The table below lists the density and minimum optical phonon frequency of 11 crystals that contain zinc, calculated with PET-OMAD-S in UPET.

<table>
<tr><th>crystal</th><th>density (g/cm³)</th><th>min. optical phonon at Γ (cm⁻¹)</th></tr>
<tr><td>Zn3Ag3Sn2 (Pmm2)</td><td>8.6</td><td>22.4</td></tr>
<tr><td>Zn4TeSe2S (Cm)</td><td>5.3</td><td>46.7</td></tr>
<tr><td>MgZn5As4 (P-42m)</td><td>5.3</td><td>-58.2</td></tr>
<tr><td>CaMgZn4As4 (P2/m)</td><td>5.3</td><td>60.7</td></tr>
<tr><td>Zn5Hg3S8 (Pm)</td><td>5.8</td><td>19.9</td></tr>
<tr><td>Mg3Zn4Se5S2 (R3m)</td><td>4.1</td><td>27.0</td></tr>
<tr><td>Ta2ZnSn (Pmmm)</td><td>13.0</td><td>13.9</td></tr>
<tr><td>ZnAg2SnS4 (I-4)</td><td>4.9</td><td>34.5</td></tr>
<tr><td>Zn6Te2SeS3 (P3m1)</td><td>5.0</td><td>27.4</td></tr>
<tr><td>MgZnP2C2 (Pmm2)</td><td>3.0</td><td>-83.2</td></tr>
<tr><td>VZn2BAs4 (I-4)</td><td>5.2</td><td>61.2</td></tr>
</table>

The highest density in the table belongs to Ta2ZnSn (13.0 g/cm³), the lowest to MgZnP2C2 (3.0 g/cm³). In this table, density and minimum optical phonon frequency show no clear relation. Take the 3 crystals that contain tin. Their mean density is 8.8 g/cm³, against 4.9 g/cm³ for the others. In this table, a negative frequency stands for an imaginary one, which means the structure is not stable in this form. Calculations like these do not tell us whether all of these crystals can be made. Some of them exist only on paper.